### Calculated energy above the bulk and work function of sheets that contain sulfur

For each of 9 sheets that contain sulfur, the table gives the energy above the bulk and work function as calculated with optB88-vdW in CP2K.

```
crystal            form  energy above the bulk (J/m²)  work function (eV)
NbS2           5 layers                          0.48                6.36
Nb2PdS6        2 layers                          0.47                5.90
TaSnS4         3 layers                          0.46                5.93
ZrNbTe2S2  single layer                          0.44                4.92
TaWS4          2 layers                          0.50                6.10
VWS4       single layer                          0.52                5.94
ReMoS4     single layer                          0.50                4.67
TaS2           4 layers                          0.56                5.26
ZrSnS4         3 layers                          0.43                6.66
```

No clear relation between energy above the bulk and work function appears in this table.